Using MACE with MACE-MPA-0, the defect formation energy and maximum shift of a host atom were calculated for 11 point defects in crystals that contain silver. The table shows the results.

| crystal | crystal structure | defect | defect formation energy (eV) | max. shift of a host atom (Å) |
|---|---|---|---|---|
| Cu3Ag | Cu3Au type | Ag-on-Cu antisite, cell of 32 atoms | 0.3 | 0.06 |
| Al2CuAg | P2/m | Ag vacancy, cell of 31 atoms | 0.5 | 0.09 |
| Ag5PS4Cl2 | Amm2 | Ag interstitial, cell of 37 atoms | 0.5 | 0.25 |
| FeAgAs | P4/nmm | As-on-Fe antisite, cell of 24 atoms | 2.1 | 0.26 |
| LiAg3O2 | Ibam | O vacancy, cell of 23 atoms | 2.0 | 0.30 |
| KAg3Se2 | C2/m | Ag vacancy (next to 6 Ag and 3 Se), cell of 35 atoms | 0.3 | 0.33 |
| Li2AlAgN2 | Pmn2_1 | H interstitial, cell of 25 atoms | −0.5 | 0.50 |
| KAgMo2C2 | P-6m2 | Ag interstitial, cell of 25 atoms | 2.0 | 0.92 |
| CoAgAs4 | P2_1/c | Ag vacancy, cell of 23 atoms | 0.0 | 1.17 |
| ScAgS2 | R3m | S vacancy (4-fold site), cell of 27 atoms | 2.8 | 1.64 |
| Mg14AgSb | P-6m2 | Mg interstitial, cell of 33 atoms | 1.3 | 2.24 |

No clear connection between maximum shift of a host atom and defect formation energy appears among the crystals listed. Of all the crystals listed, the S vacancy in ScAgS2 has the highest defect formation energy (2.8 eV) and the H interstitial in Li2AlAgN2 the lowest (−0.5 eV).